What follows is a set of 9 crystals that contain lead, with the elastic constant C44 and Fermi velocity of each worked out by calculation with r2SCAN in VASP.

```
crystal             C44 (GPa)  mean Fermi velocity (×10⁵ m/s)
InPb (CsCl type)           10                            13.5
AgPb (CsCl type)           11                            11.8
CuPbPF (P4/mmm)            19                            10.7
AuPb (NiAs type)           23                            12.2
BaAlPb (P-6m2)             26                             5.8
Mn3Pb (Cu3Au type)         32                             3.1
Li3Pb (Fm-3m)              33                             8.6
FeCo2Pb (Heusler)          72                             9.6
IrPb (NiAs type)           82                             6.7
```

No crystal in the table has a Fermi velocity above that of InPb, which comes to 13.5 ×10⁵ m/s, and none falls below that of Mn3Pb, at 3.1 ×10⁵ m/s. The elastic constant C44 and the Fermi velocity pull in opposite directions for most of these crystals, a higher elastic constant C44 generally coming with a lower Fermi velocity. One pair that breaks the pattern is FeCo2Pb and BaAlPb. Although FeCo2Pb has a higher elastic constant C44 (72 GPa, compared with 26 GPa for BaAlPb), its Fermi velocity is higher (9.6 ×10⁵ m/s, compared with 5.8 ×10⁵ m/s).